### Calculated ionisation energy, band gap and electron affinity of films with (110) faces

The table lists ionisation energy, band gap and electron affinity for 9 films with (110) faces. All values were obtained from optB88-vdW calculations in CP2K 2026.2. Crystal structures were relaxed beforehand with PBE.

| crystal | crystal structure | film | ionisation energy (eV) | band gap (eV) | electron affinity (eV) |
|---|---|---|---|---|---|
| GeSn(110) | zinc blende | 8.8 Å, H-capped | 4.76 | 0.6 | 4.2 |
| NaS2(110) | I-42d | 3.4 Å | 5.14 | 2.2 | 2.9 |
| SiC(110) | zinc blende | 7.8 Å, H-capped | 5.37 | 2.3 | 3.0 |
| ScN(110) | rock salt | 9.6 Å | 3.74 | 0.5 | 3.2 |
| In2Ge2O7(110) | C2/m | 16.0 Å | 7.71 | 1.4 | 6.3 |
| K3GaP2(110) | C2/c | 7.3 Å | 3.58 | 1.0 | 2.6 |
| BaSrO2(110) | P4/mmm | 5.4 Å | 3.16 | 1.6 | 1.6 |
| Li3Sb(110) | Fm-3m | 13.9 Å | 4.07 | 1.1 | 2.9 |
| GaAs(110) | zinc blende | 16.3 Å | 5.02 | 0.6 | 4.5 |

A higher ionisation energy mostly goes with a larger electron affinity, though not in every case. For NaS2(110) and ScN(110), the trend is reversed: 5.14 eV against 3.74 eV in ionisation energy, but 2.9 eV against 3.2 eV in electron affinity, so the electron affinity of NaS2(110) is smaller. Likewise, SiC(110) shows a higher ionisation energy than GeSn(110) (5.37 eV versus 4.76 eV), while its electron affinity (3.0 eV) is smaller than that of GeSn(110) (4.2 eV). We find the lowest ionisation energy for BaSrO2(110), 3.16 eV, and the highest for In2Ge2O7(110), 7.71 eV.